### Density of states near the Fermi level and mean nearest-neighbour distance across a set of crystals that contain tungsten

The table covers 13 crystals that contain tungsten. For each one it lists the density of states near the Fermi level and mean nearest-neighbour distance, as calculated in CP2K with PBEsol.

| crystal | DOS within 0.2 eV of the Fermi level (states/eV per atom) | mean nearest-neighbour distance (Å) |
|---|---|---|
| HfW (CsCl type) | 1.510 | 2.8565 |
| RuW (P4/nmm) | 1.111 | 2.6973 |
| CoCuW2 (P4/mmm) | 0.862 | 2.6168 |
| WMo (R-3m) | 0.738 | 2.7055 |
| TaWC2 (Pmm2) | 0.611 | 2.2022 |
| WS3 (ReO3 type) | 0.610 | 2.3169 |
| AlRu2W (P4/mmm) | 0.546 | 2.6106 |
| W3N (P6_322) | 0.521 | 2.0810 |
| ZrWN2 (P4/mmm) | 0.499 | 2.2127 |
| ZrW3Si4 (Pmm2) | 0.425 | 2.5466 |
| HfTi3WC5 (R3m) | 0.234 | 2.1723 |
| W2Si3Ge (Cm) | 0.128 | 2.6086 |
| WN (Cm) | 0.128 | 2.0769 |

The mean nearest-neighbour distance runs from 2.0769 Å for WN up to 2.8565 Å for HfW. You will see that density of states near the Fermi level and mean nearest-neighbour distance tend to rise together: where the density of states near the Fermi level is higher, the mean nearest-neighbour distance is mostly larger as well.

A counterexample is W3N, which has a higher density of states near the Fermi level than W2Si3Ge (0.521 states/eV per atom against 0.128 states/eV per atom) and still a mean nearest-neighbour distance that is smaller (2.0810 Å against 2.6086 Å). TaWC2 and ZrW3Si4 form another exception. TaWC2 has the higher density of states near the Fermi level (0.611 states/eV per atom against 0.425 states/eV per atom), yet its mean nearest-neighbour distance is smaller, with 2.2022 Å compared with 2.5466 Å for ZrW3Si4.